For 18 films with (11-20) faces, the surface energy and band gap were calculated with r2SCAN+D3(BJ)-ATM using the unnamed code, and the results are given below.

```
crystal,crystal structure,film,surface energy (J/m²),band gap (eV)
RbBrO3(11-20),R3m,9.2 Å,0.3,4.7
Bi(11-20),R-3m,13.8 Å,0.6,0.0
Ga2SbAs(11-20),P3m1,8.4 Å,0.6,1.3
KSrCO3F(11-20),P-6m2,7.8 Å,0.6,4.2
KCaCO3F(11-20),P-6m2,10.3 Å,0.6,4.7
Al3InBAs5(11-20),R3m,7.9 Å,0.7,1.2
Ga2BSbAs2(11-20),P3m1,3.9 Å,0.7,1.5
GaIn4P5(11-20),R3m,8.2 Å,0.8,1.6
Si2GeSnC2(11-20),P3m1,3.5 Å,0.9,0.8
SrTa2O6(11-20),P-31m,10.6 Å,1.1,4.7
MgZn2O3(11-20),P3m1,4.9 Å,1.4,2.3
VGe2(11-20),P6_222,8.7 Å,1.6,0.0
MgSnO3(11-20),R-3,5.3 Å,1.7,2.6
LaAlO3(11-20),R-3c,10.7 Å,1.7,4.3
ScInN2(11-20),P3m1,7.1 Å,1.8,1.6
Y2O3(11-20),P-3m1,5.5 Å,1.8,2.6
MgZnO2(11-20),R-3m,6.0 Å,2.2,1.4
BP(11-20),R-3m,4.8 Å,2.4,0.0
```

The band gap showed no clear dependence on surface energy across the table. Of the entries, 3 contain magnesium. Their mean surface energy was 1.8 J/m², compared with 1.1 J/m² for the others.